**Calculated formation energy and volume per atom of crystals of three elements**

For 16 crystals of three elements, the formation energy and volume per atom given here were calculated with MS-B86bl, using VASP 6.6.1.

```
crystal                    formation energy (eV/atom)  volume per atom (Å³)
HgPb3S4 (P-43m)                                -0.185                  34.0
SiSnAs2 (I-42d)                                 0.126                  24.1
GaIn3As4 (Pm-3m)                               -0.002                  22.2
SiPb6O8 (F-43m)                                -1.310                  20.8
RbCdF3 (cubic perovskite)                      -2.302                  18.5
GdMg2Pt9 (R-3m)                                -0.657                  17.3
TiPd3Si8 (Pm-3m)                               -0.092                  16.5
HfNiGe (P6_3mc)                                -0.792                  15.3
TiTaSi2 (P2_1/m)                               -0.551                  15.0
Ti2IrSi2 (P4/mbm)                              -0.897                  14.6
TaNiGe (P6_3mc)                                -0.396                  14.2
NbMo2Si6 (C222)                                -0.456                  13.7
SrTiO3 (R-3)                                   -2.976                  13.7
ZrInNi4 (F-43m)                                -0.402                  13.5
Ta3MoC4 (Pm-3m)                                -0.383                  10.9
TaMo3C4 (Pm-3m)                                 0.014                  10.5
```

The values of the formation energy and of the volume per atom appear largely unrelated in the present selection.